**The mean nearest-neighbour distance, longitudinal speed of sound and transverse speed of sound of crystals that contain antimony**

For this report I calculated the mean nearest-neighbour distance, longitudinal speed of sound and transverse speed of sound of 11 crystals that contain antimony, using PET-MAD-S 1.6 in UPET 0.3.1, and the results are gathered in the table below.

| crystal | structure | mean nearest-neighbour distance (Å) | longitudinal speed of sound (km/s) | transverse speed of sound (km/s) |
|---|---|---|---|---|
| Li4Zn4SbP3 | P-43m | 2.517 | 5.43 | 3.38 |
| Al2Ga2SbAs3 | Amm2 | 2.486 | 4.93 | 2.81 |
| Ga4SbAs2P | R3m | 2.444 | 4.74 | 2.78 |
| Al8GaInSb10 | Cm | 2.678 | 4.34 | 2.40 |
| AlIn2SbAs2 | I-4m2 | 2.601 | 4.25 | 2.31 |
| Ga2InSb2As | Imm2 | 2.610 | 4.00 | 2.27 |
| In6SbAs3P2 | P3m1 | 2.616 | 4.12 | 2.19 |
| CuSbS2 | P3m1 | 2.392 | 4.54 | 2.19 |
| Na2Mg2SbP | P4mm | 2.808 | 3.89 | 2.19 |
| In3SbAs2 | I-4m2 | 2.683 | 3.83 | 2.04 |
| Al2GaIn5Sb8 | Imm2 | 2.725 | 3.74 | 2.04 |

Broadly speaking, the longitudinal speed of sound falls as the mean nearest-neighbour distance rises, though there are some exceptions. Li4Zn4SbP3 and CuSbS2 are a case where the tendency fails, since Li4Zn4SbP3 has the larger mean nearest-neighbour distance (2.517 Å compared with 2.392 Å) but a longitudinal speed of sound that is higher (5.43 km/s compared with 4.54 km/s). A further exception is found with Al8GaInSb10 and Ga2InSb2As. Here Al8GaInSb10 has the larger mean nearest-neighbour distance (2.678 Å against 2.610 Å), yet its longitudinal speed of sound is higher than that of Ga2InSb2As (4.34 km/s against 4.00 km/s).